Calculated maximum gap near the Fermi level and maximum atomic spin moment of point defects in crystals that contain oxygen

The table lists the maximum gap near the Fermi level and maximum atomic spin moment of 10 point defects in crystals that contain oxygen. All values were calculated with revPBE in VASP 6.6.1. The atomic positions and cells had already been relaxed with PBE.

```json
[
  {"crystal": "ZrHf2TiO8", "crystal structure": "P-42m", "defect": "Hf vacancy, cell of 23 atoms", "max. gap near the Fermi level (eV)": 3.47, "max. spin moment of an atom (μB)": 0.00},
  {"crystal": "Fe2PbAs2H2O10", "crystal structure": "C2/m", "defect": "25% Pt", "max. gap near the Fermi level (eV)": 0.24, "max. spin moment of an atom (μB)": 3.97},
  {"crystal": "Zr3HfO8", "crystal structure": "P-4m2", "defect": "Zr vacancy (site 1 of 2), cell of 47 atoms", "max. gap near the Fermi level (eV)": 3.40, "max. spin moment of an atom (μB)": 0.57},
  {"crystal": "Lu2TaNbO8", "crystal structure": "P2", "defect": "Ta-on-Lu antisite (site 1 of 2), cell of 24 atoms", "max. gap near the Fermi level (eV)": 3.27, "max. spin moment of an atom (μB)": 0.50},
  {"crystal": "Y2SiGeO7", "crystal structure": "Cm", "defect": "Cl-doped, cell of 33 atoms", "max. gap near the Fermi level (eV)": 2.72, "max. spin moment of an atom (μB)": 0.25},
  {"crystal": "TiSiO4", "crystal structure": "Cmmm", "defect": "Si vacancy, cell of 23 atoms", "max. gap near the Fermi level (eV)": 1.37, "max. spin moment of an atom (μB)": 0.84},
  {"crystal": "HfO2", "crystal structure": "P2_1/c", "defect": "25% Ta", "max. gap near the Fermi level (eV)": 3.26, "max. spin moment of an atom (μB)": 0.58},
  {"crystal": "ZrHfO4", "crystal structure": "P-4m2", "defect": "Bi-doped, cell of 24 atoms", "max. gap near the Fermi level (eV)": 3.29, "max. spin moment of an atom (μB)": 0.17},
  {"crystal": "SnSiO4", "crystal structure": "P2", "defect": "8.33% N", "max. gap near the Fermi level (eV)": 1.79, "max. spin moment of an atom (μB)": 0.53},
  {"crystal": "Al3InO6", "crystal structure": "R3", "defect": "16.7% N", "max. gap near the Fermi level (eV)": 1.77, "max. spin moment of an atom (μB)": 0.52}
]
```

The maximum gap near the Fermi level and the maximum atomic spin moment mostly move in opposite ways. A crystal with a larger maximum gap near the Fermi level usually has a smaller maximum atomic spin moment. The trend fails for the Zr vacancy in Zr3HfO8 and Cl-doped Y2SiGeO7. Their maximum gap near the Fermi level values are 3.40 eV and 2.72 eV. Their maximum atomic spin moment values are 0.57 μB and 0.25 μB. The maximum atomic spin moment of the Zr vacancy in Zr3HfO8 is larger, although its maximum gap near the Fermi level is larger. Now group the crystals. Those that contain hafnium number 4. Their maximum gap near the Fermi level averages 3.35 eV, against 1.86 eV for the others.